### Calculated density and mean nearest-neighbour distance for crystals of space group P-4m2

Here are 10 crystals of space group P-4m2. The columns show density and mean nearest-neighbour distance. These are calculated values. The method is LDA, and the program is VASP 6.6.1. The mean atomic mass is known from the formula alone. The calculations do not produce it.

<table>
<tr><th>crystal</th><th>density (g/cm³)</th><th>mean nearest-neighbour distance (Å)</th><th>mean atomic mass (u)</th></tr>
<tr><td>ZrTiS4</td><td>4.0</td><td>2.4593</td><td>44.6</td></tr>
<tr><td>MgZnTe2</td><td>4.8</td><td>2.6539</td><td>86.2</td></tr>
<tr><td>MgCdTe2</td><td>5.0</td><td>2.7658</td><td>98.0</td></tr>
<tr><td>AlBSb2</td><td>5.1</td><td>2.4028</td><td>70.3</td></tr>
<tr><td>AlAgSe2</td><td>5.2</td><td>2.4451</td><td>73.2</td></tr>
<tr><td>CuAgBr2</td><td>5.7</td><td>2.4470</td><td>82.8</td></tr>
<tr><td>MgHgTe2</td><td>6.0</td><td>2.7691</td><td>120.0</td></tr>
<tr><td>ZnCdO2</td><td>6.5</td><td>2.0358</td><td>52.4</td></tr>
<tr><td>Zr3WO8</td><td>7.8</td><td>2.1050</td><td>48.8</td></tr>
<tr><td>Hf3SnO8</td><td>10.1</td><td>2.0367</td><td>65.2</td></tr>
</table>

The mean nearest-neighbour distance and the mean atomic mass tend to rise together. A larger mean nearest-neighbour distance usually comes with a higher mean atomic mass. Some crystals may not follow. An exception is ZrTiS4 compared with AlBSb2. Its mean nearest-neighbour distance is larger: 2.4593 Å versus 2.4028 Å. Its mean atomic mass is lower: 44.6 u versus 70.3 u. Here the mean nearest-neighbour distance grows steadily: MgZnTe2 2.6539 Å, MgCdTe2 2.7658 Å, MgHgTe2 2.7691 Å. The only change is one element, going down its group. The top value of the mean nearest-neighbour distance belongs to MgHgTe2: 2.7691 Å. The bottom value belongs to ZnCdO2: 2.0358 Å.